### Point defects in crystals that contain arsenic and their change in volume per atom and distance to the site's neighbours

This table covers 9 point defects in crystals that contain arsenic. It gives their change in volume per atom and distance to the site's neighbours, calculated with GFN1-xTB. The program was tblite.

```
crystal      crystal structure                                               defect  change in volume (%)  mean distance to neighbours (Å)
In5As4P                    R3m                           Te-doped, cell of 30 atoms                 2.363                            2.854
AlIn2AsP2                 P3m1                           Te-doped, cell of 24 atoms                 2.058                            2.841
GaAlAs2                     Cm                           Si-doped, cell of 36 atoms                 0.080                            2.372
Al4AsP3                     Pm                            S-doped, cell of 32 atoms                 1.664                            2.429
GaAs                  wurtzite                           Ge-doped, cell of 36 atoms                 0.374                            2.549
Al6As5P                     Cm                           Sb-doped, cell of 24 atoms                 1.284                            2.565
Al2AsP                      Cm  11.1% Te, −3.6% biaxial strain in the (11-20) plane                 2.490                            2.609
Ga5InAs3P3                  Cm                                              16.7% S                 0.577                            2.528
Al2Ga3As2P3                R3m                           Si-doped, cell of 30 atoms                 0.406                            2.354
```

There is a positive tendency. Where the distance to the site's neighbours is larger, the change in volume per atom is mostly larger too. An exception: Ge-doped GaAs has a larger distance to the site's neighbours than S-doped Al4AsP3 (2.549 Å against 2.429 Å). Its change in volume per atom is smaller all the same (0.374 % against 1.664 %).